# Crystals that contain chlorine compared by density and effective hole mass

Here 11 crystals that contain chlorine are set side by side by their density and effective hole mass. Every value was computed with PBE+D3(BJ) using VASP 6.6.1.

```
crystal      structure  density (g/cm³)  hole mass (mₑ)
Al2Se2BrCl        Pmm2            4.016             0.5
SeCl4       P2_12_12_1            2.785             3.0
YInTe2Cl2           Pc            4.407             0.7
LiAgAu2Cl8         P-1            4.699             2.6
LaTeCl          P6_3mc            5.104             1.6
CsPbICl2        P4/mmm            4.389             0.2
CdCl2             Ibam            3.665             1.2
LiSe2ClO2         Imm2            2.956             1.1
AuCl          P4_2/ncm            7.841             0.7
VCl2              C2/m            3.331             2.5
InAuCl4           R-3m            5.043             2.1
```

Knowing the effective hole mass of a crystal here says little about its density, as the two do not follow each other in any clear way. Among the 3 entries that contain gold, the mean density is 5.861 g/cm³, while for the others it is 3.832 g/cm³. The density spans a range from 2.785 g/cm³ for SeCl4 up to 7.841 g/cm³ for AuCl.